Lattice parameter a and formation energy of crystals of space group P6/mmm that contain gallium

LDA calculations in SIESTA gave the lattice parameter a and formation energy listed here for 6 crystals of space group P6/mmm that contain gallium. Mean atomic mass is fixed by the formula and is not a result of the calculations.

| crystal | mean atomic mass (u) | a (Å) | formation energy (eV/atom) |
|---|---|---|---|
| NbGa2 | 77 | 4.404 | −0.159 |
| SrGa2Ag3 | 92 | 5.671 | −0.281 |
| BaGa5 | 81 | 4.527 | −0.340 |
| SrGa2Ir3 | 134 | 5.518 | −0.471 |
| SrGa2Au3 | 136 | 5.800 | −0.493 |
| SrGa2Pt3 | 135 | 5.566 | −0.881 |

The lattice parameter a ranges from 4.404 Å for NbGa2 to 5.800 Å for SrGa2Au3. On the whole, the mean atomic mass is higher where the lattice parameter a is larger. SrGa2Ag3 goes against this: its lattice parameter a is larger than that of SrGa2Ir3 (5.671 Å against 5.518 Å), yet its mean atomic mass is lower (92 u against 134 u).